Band gap and electron affinity for a set of films with (001) faces

This table covers 7 films with (001) faces. For each, it gives the band gap and electron affinity, calculated with PBE in PySCF. The structures come from an earlier relaxation with r2SCAN.

```
crystal    crystal structure    film  band gap (eV)  electron affinity (eV)
InAs(001)               Pa-3  11.3 Å          0.394                     4.3
SnS2(001)              Fd-3m   5.3 Å          1.110                     4.7
CsI3(001)               Pnma  10.1 Å          1.845                     4.1
BaSe(001)          rock salt  13.3 Å          2.034                     2.2
SrTe(001)          rock salt  13.4 Å          2.068                     2.0
BaO2(001)             I4/mmm   3.4 Å          2.521                     1.7
LiBr(001)          rock salt  16.5 Å          5.011                     1.9
```

The electron affinity is largest for SnS2(001), at 4.7 eV, and smallest for BaO2(001), at 1.7 eV. Electron affinity and band gap mostly run in opposite directions. A larger electron affinity usually comes with a smaller band gap. Compare SnS2(001) with InAs(001). The electron affinity of SnS2(001) is larger, at 4.7 eV against 4.3 eV. But its band gap is larger, at 1.110 eV against 0.394 eV.